The table lists the band gap and volume per atom of 16 crystals of two elements, calculated at the PBE+D4 level with CP2K 2026.2.

| crystal | band gap (eV) | volume per atom (Å³) |
|---|---|---|
| BiTe (P-3m1) | 0.000 | 34.095 |
| AlSb (wurtzite) | 1.032 | 29.125 |
| GaSb (zinc blende) | 0.000 | 28.872 |
| MgSe (zinc blende) | 2.386 | 26.647 |
| InS (R3m) | 0.608 | 26.081 |
| CdSe (WC type) | 0.000 | 23.777 |
| GaAs (zinc blende) | 0.369 | 22.938 |
| AlAs (zinc blende) | 1.476 | 22.810 |
| As2S3 (C2/m) | 0.772 | 20.343 |
| GaP (zinc blende) | 1.626 | 20.179 |
| CdAg2 (I4/mmm) | 0.000 | 18.024 |
| BSb (zinc blende) | 0.778 | 17.928 |
| Li2Zn (R3m) | 0.000 | 16.153 |
| LiAg (CsCl type) | 0.000 | 15.303 |
| Al2Cu (I4/mcm) | 0.000 | 14.351 |
| SbO2 (C2/c) | 1.875 | 13.247 |

The band gap and the volume per atom do not appear to be correlated in any systematic way for these crystals. The largest volume per atom in the table, 34.095 Å³, belongs to BiTe, and the smallest, 13.247 Å³, to SbO2. The series GaP 20.179 Å³, GaAs 22.938 Å³, GaSb 28.872 Å³, which differs only in one element taken from successive periods of the same group, shows a steady increase in volume per atom.